# Computed volume per atom, shear modulus, lattice parameter b and density for crystals of space group P-1 that contain oxygen

Listed here are the volume per atom, shear modulus, lattice parameter b and density of 8 crystals of space group P-1 that contain oxygen. Each value was computed with SevenNet-l3i5 in SevenNet 0.13.0.

| crystal | volume per atom (Å³) | shear modulus (GPa) | b (Å) | density (g/cm³) |
|---|---|---|---|---|
| Sr3Cu2PbO6 | 15.03 | 44.25 | 7.1304 | 6.383 |
| NaLiSc4Au2O8 | 14.02 | 32.17 | 6.4834 | 5.417 |
| Zr7P4O8 | 16.29 | 42.61 | 6.8899 | 4.777 |
| Hf2SiSnO8 | 11.39 | 103.24 | 5.5569 | 7.673 |
| HfGe2SnO8 | 11.16 | 101.95 | 5.5446 | 7.072 |
| Gd4LuSc3O12 | 13.08 | 71.75 | 5.8156 | 7.178 |
| V2ZnP4O14 | 12.28 | 27.21 | 6.9810 | 3.316 |
| NaSb3H2O9 | 13.80 | 16.54 | 8.0108 | 4.285 |

Where the shear modulus is higher, the density is mostly higher as well. Zr7P4O8 and NaLiSc4Au2O8 go against this. The shear modulus of Zr7P4O8 is higher, 42.61 GPa against 32.17 GPa. Yet its density is lower, 4.777 g/cm³ against 5.417 g/cm³. Of these crystals, Hf2SiSnO8 has the highest shear modulus, at 103.24 GPa. NaSb3H2O9 has the lowest shear modulus, at 16.54 GPa. Some of these crystals exist only on paper. Calculations of this kind do not show which ones can be made.